## Table of distance to the site's neighbours, maximum gap near the Fermi level and change in volume per atom for point defects in crystals that contain sulfur

10 point defects in crystals that contain sulfur were calculated with GFN1-xTB in tblite 0.8.0. The table gives their distance to the site's neighbours, maximum gap near the Fermi level and change in volume per atom.

```
crystal    crystal structure                                            defect  mean distance to neighbours (Å)  max. gap near the Fermi level (eV)  change in volume (%)
Mo4Se5S3                P3m1                        As-doped, cell of 36 atoms                             2.62                               0.391                 -1.78
MoSeS                  P-3m1                        As-doped, cell of 24 atoms                             2.61                               0.861                 -3.49
MoS2                P6_3/mmc  6.25% As, +2% biaxial strain in the (0001) plane                             2.61                               0.876                 -1.13
W2Mo2SeS7               P3m1                                           14.3% P                             2.55                               0.404                 -2.43
W2Se3S                    Cm                                          8.33% Nb                             2.50                               1.129                 -1.35
TiS2                   Fd-3m                        Hf-doped, cell of 48 atoms                             2.49                               0.277                  1.35
WSeS                   P-6m2                        Mo-doped, cell of 24 atoms                             2.45                               1.031                  0.30
WS2                      R3m                                           8.33% V                             2.37                               0.942                 -1.39
WMoS4                  P-6m2                        Cr-doped, cell of 24 atoms                             2.34                               0.359                 -2.74
WMoSe2S2               P-6m2                         N-doped, cell of 24 atoms                             2.01                               0.332                 -1.44
```

In this set, distance to the site's neighbours shows no clear dependence on maximum gap near the Fermi level. Of all entries, W2Se3S with 8.33% Nb reaches the largest maximum gap near the Fermi level (1.129 eV), while Hf-doped TiS2 has the smallest (0.277 eV).